Crystals that contain titanium: maximum zone-centre phonon frequency without LO shift, minimum optical phonon frequency and volume per atom

This table gives 13 crystals that contain titanium with their maximum zone-centre phonon frequency without LO shift, minimum optical phonon frequency and volume per atom, calculated in UPET with PET-OMat-S.

```
crystal     structure  max. phonon at Γ, no LO shift (cm⁻¹)  min. optical phonon at Γ (cm⁻¹)  volume per atom (Å³)
TiCuAgW          P4mm                                 234.0                              110                15.561
Ti3Nb2Cu5        P3m1                                 251.4                              -45                15.048
TiAlAgRu        I-4m2                                 305.2                               97                15.365
Ti4Al3Ru        Im-3m                                 364.9                             -102                15.753
ZrTiV2Si4        Pmm2                                 404.1                               74                15.023
BaTi2Sb2S      P4/mmm                                 406.9                               68                24.762
Ti3WSi4            Pm                                 452.3                              141                14.633
TiVN2          P4/mmm                                 539.7                              158                 9.216
Hf2Ti2NbN5        R3m                                 546.5                               93                10.731
TiWO2             P-6                                 549.1                             -154                11.702
TiCdN2           P3m1                                 637.3                             -142                12.381
Ti6NbCrC4       P-6m2                                 678.6                               32                12.596
HfTi2WO8         C222                                 817.6                              -71                12.928
```

- On the whole, volume per atom runs against maximum zone-centre phonon frequency without LO shift: the higher the maximum zone-centre phonon frequency without LO shift, the smaller the volume per atom, with exceptions.
- HfTi2WO8 and TiVN2 go against this: HfTi2WO8 has the higher maximum zone-centre phonon frequency without LO shift (817.6 cm⁻¹ against 539.7 cm⁻¹) but the larger volume per atom (12.928 Å³ against 9.216 Å³).
- Of all entries, HfTi2WO8 has the highest maximum zone-centre phonon frequency without LO shift, 817.6 cm⁻¹, and TiCuAgW the lowest maximum zone-centre phonon frequency without LO shift, 234.0 cm⁻¹.

Phonon frequencies below zero denote imaginary modes and show that this form of the structure is unstable.